The table below lists the mean nearest-neighbour distance and band gap of 11 crystals of space group P6_3/mcm that contain carbon, and every value in it was calculated with PBEsol in VASP.

| crystal | mean nearest-neighbour distance (Å) | band gap (eV) |
|---|---|---|
| Li2CO3 | 1.5725 | 3.6 |
| Nb5C6 | 2.1928 | 0.0 |
| Tl2CO3 | 1.8160 | 0.4 |
| Rb2CO3 | 1.8336 | 3.8 |
| Na2CO3 | 1.6699 | 4.2 |
| In2CO3 | 1.7973 | 0.0 |
| K2CO3 | 1.7811 | 4.3 |
| Ba3C | 2.7407 | 0.0 |
| Ta5C6 | 2.1899 | 0.0 |
| Cs2CO3 | 1.9008 | 3.3 |
| Ti5Si3C | 2.3818 | 0.0 |

As a rule of thumb for this table, a larger mean nearest-neighbour distance mostly comes with a smaller band gap, even if not every pair of crystals follows it. The comparison of Cs2CO3 with In2CO3 goes against the trend. Although Cs2CO3 has the larger mean nearest-neighbour distance of the two, 1.9008 Å rather than 1.7973 Å, its band gap is larger: 3.3 eV against 0.0 eV. The tendency also fails for K2CO3 compared with Li2CO3. Here K2CO3 is the crystal with the larger mean nearest-neighbour distance (1.7811 Å versus 1.5725 Å), and still its band gap is larger, since it comes to 4.3 eV, whereas Li2CO3 has 3.6 eV.